The table covers 11 crystals that contain nickel. Their minimum optical phonon frequency, c-axis Drude plasma energy and maximum zone-centre phonon frequency without LO shift were not measured but calculated, using PBEsol as implemented in VASP.

| crystal | min. optical phonon at Γ (cm⁻¹) | c-axis Drude plasma energy (eV) | max. phonon at Γ, no LO shift (cm⁻¹) |
|---|---|---|---|
| NiIrGe (P4/nmm) | 67.27 | 3.8 | 292.48 |
| InNiAu2 (I-4m2) | 91.59 | 7.5 | 167.95 |
| NiTe (NiAs type) | 101.95 | 6.7 | 213.59 |
| TaNi2Si2 (I4/mmm) | 136.28 | 4.6 | 562.57 |
| CaNi2Si2 (I4/mmm) | 141.88 | 5.4 | 361.45 |
| NiRuSi2 (P4mm) | 162.13 | 3.8 | 411.99 |
| Al2Ni (P-3m1) | 170.11 | 6.4 | 361.02 |
| TiAlNiRu (P4mm) | 171.08 | 1.7 | 410.62 |
| ScNi2Si2 (I4/mmm) | 171.89 | 6.2 | 474.32 |
| NiRu (P4/mmm) | 184.43 | 7.1 | 241.62 |
| ZnNi (P4/mmm) | 224.70 | 7.9 | 266.87 |

Where the maximum zone-centre phonon frequency without LO shift was higher, the c-axis Drude plasma energy was mostly lower. An example that did not follow was ScNi2Si2 against NiIrGe. The maximum zone-centre phonon frequency without LO shift was 474.32 cm⁻¹ for ScNi2Si2 and 292.48 cm⁻¹ for NiIrGe, yet the c-axis Drude plasma energy of ScNi2Si2 (6.2 eV) was higher than that of NiIrGe (3.8 eV).

TaNi2Si2 compared with TiAlNiRu is an exception too. Although the maximum zone-centre phonon frequency without LO shift of TaNi2Si2 is higher (562.57 cm⁻¹ against 410.62 cm⁻¹), its c-axis Drude plasma energy is higher: 4.6 eV against 1.7 eV. The mean c-axis Drude plasma energy was 4.2 eV for the 3 crystals that contain ruthenium and 6.1 eV for the rest.